This table collects calculated density, formation energy and volume per atom for 11 crystals that contain zirconium, obtained with SevenNet-0 as implemented in SevenNet 0.13.0. Mean atomic masses were obtained from the formulas, not from the calculations.

| crystal | structure | mean atomic mass (u) | density (g/cm³) | formation energy (eV/atom) | volume per atom (Å³) |
|---|---|---|---|---|---|
| Zr3Si3N8 | C2 | 34 | 4.57 | -1.14 | 12.19 |
| Zr3TiSi4 | Pm | 54 | 5.25 | -0.89 | 17.14 |
| Zr2HfSiO8 | Cm | 43 | 5.39 | -3.13 | 13.27 |
| Sr2ZrSnO6 | P4/mmm | 48 | 5.56 | -2.73 | 14.38 |
| Zr2CS | P6_3/mmc | 57 | 6.01 | -1.35 | 15.63 |
| Sr4Zr2SnPbO12 | P4/m | 53 | 6.03 | -2.62 | 14.47 |
| ZrCo6Si3Ge3 | P-6m2 | 57 | 7.46 | -0.44 | 12.79 |
| ZrNi2Sb | P6_3/mmc | 83 | 8.49 | -0.57 | 16.15 |
| ZrHfPb2O6 | P4mm | 78 | 8.71 | -2.53 | 14.88 |
| ZrPtP2 | P4/nmm | 87 | 8.76 | -0.80 | 16.50 |
| ZrHfCu6B | P4mm | 74 | 9.07 | -0.07 | 13.46 |

On the whole, the density follows the mean atomic mass, with a higher mean atomic mass usually accompanied by a higher density. For Zr3TiSi4 and Sr2ZrSnO6, the tendency is reversed. Although Zr3TiSi4 has the higher mean atomic mass (54 u against 48 u), its density of 5.25 g/cm³ is lower than that of Sr2ZrSnO6, 5.56 g/cm³.

The lower density of Zr3TiSi4 comes from its volume per atom, 17.14 Å³ compared with 14.38 Å³ for Sr2ZrSnO6. This outweighs its heavier atoms. Among these crystals, the highest density belongs to ZrHfCu6B, at 9.07 g/cm³, and the lowest to Zr3Si3N8, at 4.57 g/cm³. A mean density of 5.67 g/cm³ holds for the 4 crystals that contain silicon, against 7.52 g/cm³ for all others.